## Computed maximum shift of a host atom and defect formation energy of point defects in crystals that contain selenium

We consider 12 point defects in crystals that contain selenium. Their maximum shift of a host atom and defect formation energy were computed in VASP 6.6.1 at the rev-vdW-DF2 level and are listed below.

```
crystal     crystal structure                                                                               defect  max. shift of a host atom (Å)  defect formation energy (eV)
PtSe2               CdI2 type                                                  Se-on-Pt antisite, cell of 27 atoms                          0.139                           2.2
GeSb2Te3Se                R3m                                                         Se vacancy, cell of 27 atoms                          0.133                           1.6
TiPtSe2S2               P-3m1                                                   S-on-Pt antisite, cell of 24 atoms                          0.043                           1.4
WMoTe2Se2                P3m1                                    W-on-Se antisite (next to 3 Mo), cell of 24 atoms                          0.164                           5.2
Hf3Te3Se2S               P3m1                                           Se vacancy (site 1 of 2), cell of 35 atoms                          0.048                           4.0
MgIn2Se4                 R-3m                                           Se vacancy (3-fold site), cell of 27 atoms                          0.956                           2.2
AlSe                     C2/m                                                         Al vacancy, cell of 35 atoms                          0.994                           1.4
GeSb2Se4                    –                                    Se vacancy (site 2 of 4), sheet, cell of 27 atoms                          0.152                           1.6
WMoSe4                   Pmmn                                                  Se-on-Mo antisite, cell of 24 atoms                          0.175                           5.1
PtSnSe4                 P-3m1                                                         Pt vacancy, cell of 23 atoms                          0.324                           3.1
Ga4SeS3                  P3m1  S vacancy (site 2 of 3), −0.8% biaxial strain in the (0001) plane, cell of 31 atoms                          0.164                           3.0
WMoTe3Se                 P3m1                                                    Se interstitial, cell of 25 atoms                          0.363                           3.0
```

The maximum shift of a host atom reaches its maximum for the Al vacancy in AlSe and its minimum for the S-on-Pt antisite in TiPtSe2S2. The two values are 0.994 Å and 0.043 Å. Here the defect formation energy does not follow the maximum shift of a host atom in any clear way. On average, the maximum shift of a host atom is 0.085 Å for the 3 crystals that contain sulfur, and 0.378 Å for the rest.